Crystals of three elements compared by effective electron mass, minimum direct gap and effective hole mass

For 10 crystals of three elements, the effective electron mass, minimum direct gap and effective hole mass listed here come from calculations with PBEsol, carried out in VASP.

```
crystal   structure  electron mass (mₑ)  minimum direct gap (eV)  hole mass (mₑ)
La2Pt2O7      Fd-3m               1.195                      1.3           1.546
Mg5ZnO6        P31m               0.322                      2.9           1.153
NbTlO4         Cmmm               0.316                      1.4           2.139
Na3LiS4       P-6m2               0.422                      1.1           0.796
Na3V6N11       P4bm               1.411                      1.2           1.674
InBN2           R3m               0.170                      0.8           0.333
MgZn4O5      P6_3mc               0.186                      1.0           0.828
NaReO4     I4_1/amd               3.129                      3.9           2.845
Al5InN6        P31m               0.285                      3.0           0.679
Rb3W2Cl9   P6_3/mmc               5.754                      1.2           1.601
```

InBN2 has the smallest effective hole mass in the table (0.333 mₑ), and NaReO4 the largest (2.845 mₑ). Broadly speaking, a larger effective hole mass goes hand in hand with a larger effective electron mass in this table. Not every crystal follows suit. Although NbTlO4 exceeds La2Pt2O7 in effective hole mass, with 2.139 mₑ against 1.546 mₑ, its effective electron mass of 0.316 mₑ is smaller than that of La2Pt2O7, which is 1.195 mₑ. Averaged over the 5 crystals that contain oxygen, the effective hole mass comes to 1.702 mₑ. The remaining crystals average 1.017 mₑ.